The table lists the electron affinity, band gap and surface energy of 8 films with (100) faces that contain oxygen, as calculated with r2SCAN+D3(BJ) in the unnamed code.

\begin{tabular}{lrrrrr}
\hline
crystal & crystal structure & film & electron affinity (eV) & band gap (eV) & surface energy (J/m²) \\
\hline
V2O5(100) & Pmmn & 3.5 Å & 5.2 & 2.666 & 0.593 \\
SrO2(100) & Cmcm & 5.2 Å & 1.2 & 3.027 & 0.512 \\
ZrSO(100) & P4/nmm & 19.9 Å & 4.7 & 1.439 & 1.253 \\
HfO2(100) & P4\_2/nmc & 8.9 Å & 1.6 & 3.755 & 1.946 \\
SnO2(100) & rutile & 9.7 Å & 6.2 & 2.237 & 1.658 \\
Ga2O3(100) & Pbcn & 3.7 Å & 4.4 & 2.443 & 1.638 \\
CdSO4(100) & Pmn2\_1 & 16.3 Å & 4.3 & 3.653 & 0.618 \\
Sr2HfSnO6(100) & I4/m & 8.5 Å & 3.1 & 3.111 & 1.603 \\
\hline
\end{tabular}

- The band gap is mostly smaller where the electron affinity is larger.
- An exception is formed by CdSO4(100) and SrO2(100): the electron affinity of CdSO4(100) (4.3 eV) is larger than that of SrO2(100) (1.2 eV), yet its band gap (3.653 eV) is larger than that of SrO2(100) (3.027 eV).
- The largest band gap in the table is found for HfO2(100) (3.755 eV), the smallest for ZrSO(100) (1.439 eV).